**Comparing crystals of space group Imm2 by shear modulus, maximum zone-centre phonon frequency without LO shift and Poisson's ratio**

The table below lists the shear modulus, maximum zone-centre phonon frequency without LO shift and Poisson's ratio of 11 crystals of space group Imm2, all calculated with PET-MAD-S 1.6 in UPET 0.3.1.

| crystal | shear modulus (GPa) | max. phonon at Γ, no LO shift (cm⁻¹) | Poisson's ratio |
|---|---|---|---|
| RbSrBi | 9.9 | 111.3 | 0.27 |
| Zn2Hg3Te4Se | 17.0 | 183.5 | 0.33 |
| GaIn4Sb5 | 22.4 | 201.0 | 0.28 |
| CdHg4Se4S | 13.0 | 235.4 | 0.38 |
| Mg3Te2Se | 14.8 | 285.8 | 0.33 |
| In3SbAsP | 25.2 | 287.9 | 0.30 |
| AlCu2Ag | 44.3 | 294.6 | 0.34 |
| Ga2In3P5 | 37.6 | 362.8 | 0.27 |
| Ga2InAsN2 | 43.0 | 557.4 | 0.34 |
| Ti2NbCN2 | 146.2 | 622.9 | 0.26 |
| Al2Ga3Sb3N2 | 36.3 | 696.1 | 0.29 |

Of all crystals in the table, Ti2NbCN2 has the highest shear modulus (146.2 GPa) and RbSrBi the lowest shear modulus (9.9 GPa). On the whole, the shear modulus and the maximum zone-centre phonon frequency without LO shift go up together: a higher shear modulus tends to come with a higher maximum zone-centre phonon frequency without LO shift. The trend breaks for AlCu2Ag and Al2Ga3Sb3N2. AlCu2Ag has a shear modulus of 44.3 GPa and Al2Ga3Sb3N2 one of 36.3 GPa, yet the maximum zone-centre phonon frequency without LO shift is 294.6 cm⁻¹ for AlCu2Ag and 696.1 cm⁻¹ for Al2Ga3Sb3N2, so lower for AlCu2Ag. Looking at the 3 crystals that contain nitrogen, their shear modulus averages 75.2 GPa. The other crystals average 23.0 GPa.